Listed here are 6 crystals that contain nitrogen together with their volume per atom and density, which were obtained from BLYP calculations in the unnamed plane-wave code. Mean atomic masses were obtained from the formulas and are not outputs of the calculations.

\begin{tabular}{lrrrr}
\hline
crystal & structure & volume per atom (Å³) & mean atomic mass (u) & density (g/cm³) \\
\hline
BN & wurtzite & 6.1 & 12 & 3.39 \\
AlN & rock salt & 8.6 & 20 & 3.97 \\
AlN & zinc blende & 10.8 & 20 & 3.14 \\
LuN & rock salt & 14.0 & 94 & 11.24 \\
TaN & rock salt & 11.2 & 97 & 14.49 \\
Ta3N & P-3m1 & 15.4 & 139 & 15.01 \\
\hline
\end{tabular}

Crystals with a higher mean atomic mass tend to have a larger volume per atom as well. This does not hold for TaN compared with LuN. With a higher mean atomic mass, 97 u versus 94 u, TaN nonetheless has a smaller volume per atom, 11.2 Å³ versus 14.0 Å³. Among these crystals, Ta3N has the largest volume per atom, 15.4 Å³, and BN the smallest volume per atom, 6.1 Å³.